The table below lists the elastic constant C44, elastic constant C13, volume per atom and elastic constant C33 of 8 crystals of space group P6_3/m, all calculated with PET-OMat-S in UPET.

```
crystal	C44 (GPa)	C13 (GPa)	volume per atom (Å³)	C33 (GPa)
TlFe3S3	9.67	-6.7	19.152	69.34
Sn3Sb4	8.41	14.7	38.927	35.57
Sn3As4	8.64	16.7	33.309	51.28
Sn3P4	15.09	21.6	30.002	61.41
Ge3Sb4	12.22	21.9	34.051	44.40
Si3As4	22.88	36.5	25.520	72.61
Sr3GaN3	38.34	40.5	19.603	113.70
Sr3AlN3	36.56	42.5	19.566	112.42
```

Taken across the table, the crystals with the higher elastic constant C33 mostly show the smaller volume per atom. Sr3GaN3 goes against this: its elastic constant C33 is higher than that of TlFe3S3 (113.70 GPa against 69.34 GPa), yet its volume per atom is larger (19.603 Å³ against 19.152 Å³). The volume per atom is largest for Sn3Sb4 (38.927 Å³) and smallest for TlFe3S3 (19.152 Å³).